**Crystals that contain gallium: volume per atom and longitudinal speed of sound from calculation**

All values of volume per atom and longitudinal speed of sound in this table come from r2SCAN calculations performed with GPAW on 11 crystals that contain gallium.

<table>
<tr><th>crystal</th><th>structure</th><th>volume per atom (Å³)</th><th>longitudinal speed of sound (km/s)</th></tr>
<tr><td>NaGa2TlTe4</td><td>I422</td><td>30.244</td><td>2.70</td></tr>
<tr><td>GaIn2Sb2As</td><td>Imm2</td><td>30.535</td><td>3.96</td></tr>
<tr><td>GaInAg2S4</td><td>I-42m</td><td>23.064</td><td>4.32</td></tr>
<tr><td>Ga2AgAsSeS</td><td>C222_1</td><td>23.181</td><td>4.40</td></tr>
<tr><td>Al2GaCd3As3Se3</td><td>Cm</td><td>25.424</td><td>4.48</td></tr>
<tr><td>Ga3SbAs2</td><td>P3m1</td><td>24.813</td><td>4.70</td></tr>
<tr><td>AlGaAg2S4</td><td>I-4</td><td>21.487</td><td>4.76</td></tr>
<tr><td>Ga3SbP2</td><td>I-4m2</td><td>23.054</td><td>5.40</td></tr>
<tr><td>GaAlAs2</td><td>I-42d</td><td>22.928</td><td>5.53</td></tr>
<tr><td>AlGaCu</td><td>half-Heusler</td><td>15.690</td><td>5.53</td></tr>
<tr><td>Al3GaRu2</td><td>C2</td><td>13.841</td><td>6.86</td></tr>
</table>

Crystals with a larger volume per atom tend to have a lower longitudinal speed of sound. This does not hold for Al2GaCd3As3Se3 compared with GaInAg2S4. With a larger volume per atom, 25.424 Å³ versus 23.064 Å³, Al2GaCd3As3Se3 nonetheless has a higher longitudinal speed of sound, 4.48 km/s versus 4.32 km/s. The smallest volume per atom is found for Al3GaRu2 (13.841 Å³), the largest volume per atom for GaIn2Sb2As (30.535 Å³). A mean volume per atom of 19.874 Å³ is found for the 5 entries that contain aluminium, while the remaining entries give 25.815 Å³.

From calculations of this kind alone, it is not clear that all of these crystals can be made, and some exist only on paper.